# Crystals that contain copper and their calculated volume per atom, density of states near the Fermi level and formation energy

Calculations with HSE06 in the unnamed plane-wave code have given us the volume per atom, density of states near the Fermi level and formation energy of 10 crystals that contain copper, which are set out in the table below.

| crystal | structure | volume per atom (Å³) | DOS within 0.2 eV of the Fermi level (states/eV per atom) | formation energy (eV/atom) |
|---|---|---|---|---|
| Sc2CuO4 | I4/mmm | 10.57 | 0.073 | −2.605 |
| Lu2CuO4 | I4/mmm | 11.81 | 0.077 | −2.683 |
| La2CuO4 | I4/mmm | 14.30 | 0.085 | −2.668 |
| AlCuPt2 | I4/mmm | 13.77 | 0.185 | −0.864 |
| AlCuPd2 | I4/mmm | 13.67 | 0.189 | −0.786 |
| InCu5 | P-62m | 13.52 | 0.240 | −0.022 |
| Cu2C | antifluorite | 10.14 | 0.382 | 1.077 |
| CuAuPd4Sn2 | Pmmm | 16.21 | 0.431 | −0.483 |
| CuSiP2 | I-42d | 17.88 | 0.459 | −0.100 |
| AlCuRu2 | Heusler | 12.88 | 0.927 | −0.067 |

Of all the entries, AlCuRu2 shows the highest density of states near the Fermi level, namely 0.927 states/eV per atom, and Sc2CuO4 the lowest, namely 0.073 states/eV per atom. In most cases, the crystals whose formation energy is higher are also those whose density of states near the Fermi level is higher.

The comparison between InCu5 and CuAuPd4Sn2 runs the other way. Although the formation energy of InCu5 is higher, at −0.022 eV/atom against −0.483 eV/atom, its density of states near the Fermi level is lower, at 0.240 states/eV per atom against 0.431 states/eV per atom. For the rest of the table the mean density of states near the Fermi level is 0.402 states/eV per atom, whereas for the 3 crystals that contain oxygen it is 0.078 states/eV per atom.